### Crystals of space group P3m1: computed lattice parameter a and elastic constant C13

The lattice parameter a and elastic constant C13 given below were computed for 11 crystals of space group P3m1 at the LDA level, with GPAW used for all runs.

| crystal | a (Å) | C13 (GPa) |
|---|---|---|
| Ga2TeSe | 3.88 | 13.6 |
| SrAlGeH | 4.20 | 26.2 |
| AlGa2As3 | 3.97 | 38.9 |
| In3AsP2 | 4.16 | 39.5 |
| Al2InP3 | 3.93 | 44.8 |
| GaAlP2 | 3.83 | 45.7 |
| MgHgS2 | 4.05 | 47.0 |
| ZnHgSeS | 3.96 | 48.7 |
| InBPN | 3.31 | 60.1 |
| B2PN | 2.85 | 68.8 |
| YScAlN3 | 3.15 | 107.8 |

Of all entries, YScAlN3 has the highest elastic constant C13, at 107.8 GPa, while Ga2TeSe has the lowest elastic constant C13, at 13.6 GPa. Elastic constant C13 and lattice parameter a run roughly against each other: the crystals with a higher elastic constant C13 mostly have a smaller lattice parameter a. An exception is found for MgHgS2 and Ga2TeSe: MgHgS2 has the higher elastic constant C13 of the two (47.0 GPa against 13.6 GPa), yet its lattice parameter a is larger (4.05 Å against 3.88 Å). A mean elastic constant C13 of 78.9 GPa is obtained for the 3 crystals that contain nitrogen, compared with 38.0 GPa for the others.